# Table of formation energy, effective hole mass and mean nearest-neighbour distance for crystals that contain gallium

This table gives formation energy, effective hole mass and mean nearest-neighbour distance for 10 crystals that contain gallium. The values are not measured. They were calculated with PBEsol, using VASP.

\begin{tabular}{lrrr}
\hline
crystal & formation energy (eV/atom) & hole mass (mₑ) & mean nearest-neighbour distance (Å) \\
\hline
Al2GaBiO6 (Pm) & -2.2293 & 2.52 & 1.889 \\
Al7GaN8 (P3m1) & -1.4058 & 0.79 & 1.897 \\
Y3Al3Ga2N8 (Pm) & -1.1849 & 1.52 & 1.962 \\
YAl2Ga4InN8 (Cm) & -0.8174 & 2.28 & 1.940 \\
Ga4InN5 (I-4m2) & -0.4724 & 0.29 & 1.972 \\
Al2Ga4As3P3 (P3m1) & -0.3892 & 0.22 & 2.396 \\
Ga7AsP6 (R3m) & -0.3867 & 0.23 & 2.358 \\
ScGa2In3N6 (C2) & -0.2769 & 0.61 & 2.179 \\
Al5GaSb4P2 (Cm) & -0.1907 & 0.25 & 2.517 \\
Al2Ga3Sb5 (Imm2) & -0.1094 & 0.08 & 2.652 \\
\hline
\end{tabular}

The formation energy is highest for Al2Ga3Sb5, at -0.1094 eV/atom, and lowest for Al2GaBiO6, at -2.2293 eV/atom. The formation energy and the mean nearest-neighbour distance tend to rise together: a higher formation energy usually goes with a larger mean nearest-neighbour distance. ScGa2In3N6 and Al2Ga4As3P3 do not follow this tendency. ScGa2In3N6 has the higher formation energy (-0.2769 eV/atom against -0.3892 eV/atom), but its mean nearest-neighbour distance is smaller (2.179 Å against 2.396 Å). Split the table in two groups. The 3 crystals that contain phosphorus have a mean formation energy of -0.3222 eV/atom, and all others have a mean of -0.9280 eV/atom.

Whether each of these crystals can be made is not something this kind of calculation can tell. Some of them exist only on paper.